Below are 7 crystals that contain molybdenum with their densities of states near the Fermi level. The values come from calculations with TPSS, run in VASP. All calculations start from structures relaxed with r2SCAN. The mean atomic mass comes from the chemical formula, not from the calculations.

```
crystal,structure,mean atomic mass (u),DOS within 0.2 eV of the Fermi level (states/eV per atom)
Nb2MoSi6,C222,50.03,0.324
WMo,Ama2,139.90,0.411
HfMo2N3,P-3m1,68.74,0.500
Nb2W2Mo,Cm,129.89,0.509
Ni2Mo2SiGe3,Pm,69.41,0.615
TiTaWMo,Pmmn,127.15,1.008
Zr2MoN,P6_3/mmc,73.10,1.051
```

The mean atomic mass does not follow the density of states near the Fermi level in any clear way. The density of states near the Fermi level ranges from 0.324 states/eV per atom for Nb2MoSi6 to 1.051 states/eV per atom for Zr2MoN.